The maximum atomic spin moment and band gap on the k-point mesh shown in the table for 15 crystals that contain iron are not measured but computed, using r2SCAN as implemented in VASP 6.6.1. It should be kept in mind that the geometries come from a prior relaxation with PBE+U. Gaps under 0.1 eV are given as zero.

| crystal | structure | max. spin moment of an atom (μB) | gap on the k-point mesh (eV) |
|---|---|---|---|
| Cs2Rb4Fe2O5 | C2/m | 3.5 | 1.7 |
| Fe2GeO5 | Cmc2_1 | 4.0 | 1.4 |
| Li3Fe4SbO8 | C2/m | 3.6 | 0.7 |
| RbLi2FeO3 | Cmcm | 3.9 | 2.5 |
| Mg3FeNi8O16 | R3m | 4.0 | 0.0 |
| NaFe2F7 | Cmmm | 4.2 | 2.9 |
| MgFe4Ag3O8 | C2/m | 4.1 | 0.0 |
| K2Fe4GeO9 | C2 | 4.0 | 1.4 |
| CsFeGe3O8 | C2 | 4.0 | 2.8 |
| FeAgGe2O6 | C222 | 4.0 | 1.9 |
| VFe2As3O12 | Cmm2 | 4.1 | 0.0 |
| Fe2Cu2O3 | I4_1/amd | 3.6 | 0.5 |
| NaAlFeF6 | Imma | 3.7 | 1.4 |
| V3MnFeO10 | C2/m | 4.4 | 0.0 |
| TaFePbO5 | C2/c | 4.0 | 2.3 |

In this table, the band gap on the k-point mesh and the maximum atomic spin moment show no clear relation to each other.